Ionisation energy, electron affinity and minimum direct gap, calculated for films that contain oxygen

This brief covers 10 films that contain oxygen. Their ionisation energy, electron affinity and minimum direct gap were calculated with HSE03, run in VASP 6.6.1. The geometries used were relaxed with PBE in advance.

| crystal | crystal structure | film | ionisation energy (eV) | electron affinity (eV) | minimum direct gap (eV) |
|---|---|---|---|---|---|
| Cu2O(111) | Pn-3m | 10.0 Å | 5.620 | 4.1 | 1.57 |
| ZnCdO2(11-20) | P3m1 | 6.9 Å | 6.654 | 4.7 | 1.99 |
| HfO2(010) | P2_1/c | 5.2 Å | 4.750 | 1.9 | 2.88 |
| MgO(110) | rock salt | 22.5 Å | 5.599 | 2.4 | 3.24 |
| GeO2(001) | P4_12_12 | 11.0 Å | 9.163 | 5.7 | 3.44 |
| LaAuO2(11-20) | R-3m | 7.8 Å | 5.058 | 1.7 | 3.44 |
| ZrHfO4(010) | Pmmn | 5.4 Å | 5.724 | 1.9 | 3.78 |
| ZrO2(100) | P4_2/nmc | 9.1 Å | 5.859 | 1.8 | 4.25 |
| TiO2(010) | Pnma | 7.5 Å | 8.609 | 4.2 | 4.48 |
| HfTiO4(100) | I-4m2 | 3.9 Å | 8.155 | 3.2 | 5.26 |

The highest ionisation energy belongs to GeO2(001) and the lowest ionisation energy to HfO2(010). Where the ionisation energy is higher, the electron affinity is mostly larger too. ZrO2(100) and MgO(110) run against this: ZrO2(100) has the higher ionisation energy (5.859 eV against 5.599 eV), yet its electron affinity is smaller, 1.8 eV against 2.4 eV. The ionisation energy is almost equal for Cu2O(111) and ZrHfO4(010), at 5.620 eV and 5.724 eV, yet their electron affinity differs clearly, 4.1 eV against 1.9 eV.